This file covers 17 point defects in crystals that contain oxygen. Their gap between filled and empty levels, change in volume per atom and distance to the site's neighbours are results of calculations with r2SCAN+rVV10 in VASP, not measured values.

\begin{tabular}{lrrrrr}
\hline
crystal & crystal structure & defect & gap between filled and empty levels (eV) & change in volume (\%) & mean distance to neighbours (Å) \\
\hline
BaO2 & I4/mmm & 10\% Cl & 0.83 & 11.164 & 2.31 \\
Ba2TaAlO6 & P4/mmm & Pb-doped, cell of 40 atoms & 0.17 & 7.191 & 2.28 \\
LiAlO2 & R-3m & Cd-doped, cell of 64 atoms & 0.30 & 5.068 & 2.29 \\
ZrO2 & P4\_2/mnm & 25\% F & 0.00 & 4.859 & 2.29 \\
Al3GaO6 & R3 & Pb-doped, cell of 40 atoms & 0.41 & 4.799 & 2.24 \\
La2SiO5 & P2\_1/c & Sb-doped, cell of 32 atoms & 1.06 & 3.205 & 1.96 \\
CdH2O2 & P-3m1 & Sb-doped, cell of 45 atoms & 0.00 & 2.540 & 2.29 \\
HfSnO4 & I4\_1md & 12.5\% N & 1.32 & 2.145 & 2.14 \\
CaSb2O6 & P-31m & 16.7\% N & 1.82 & 2.057 & 2.07 \\
CuSiO3 & Pmma & Ag-doped, cell of 40 atoms & 1.12 & 1.781 & 2.07 \\
CaO2 & C2/c & 25\% Y & 0.00 & 1.606 & 2.35 \\
BaZrO3 & cubic perovskite & In-doped, cell of 40 atoms & 0.00 & 0.448 & 2.15 \\
PbC2O4 & P-1 & N-doped, cell of 28 atoms & 1.11 & -0.665 & 1.30 \\
ZrTi2Pb3O9 & Pmm2 & Sb-doped, cell of 30 atoms & 0.00 & -1.199 & 2.55 \\
Bi2TeO2 & I4/mmm & 25\% Sb & 0.15 & -1.266 & 2.14 \\
MoO3 & Pnma & 12.5\% Zr & 0.57 & -2.323 & 2.07 \\
Ba2H3NO6 & P-62m & Y-doped, cell of 24 atoms & 0.04 & -9.401 & 2.60 \\
\hline
\end{tabular}

Within the table, the change in volume per atom is largest for BaO2 with 10% Cl, at 11.164 %, and smallest for Y-doped Ba2H3NO6, at -9.401 %. These data do not suggest a clear dependence of the change in volume per atom on the gap between filled and empty levels. Averaged over the 3 crystals that contain aluminium, the change in volume per atom is 5.686 %, while the remaining crystals average 1.068 %.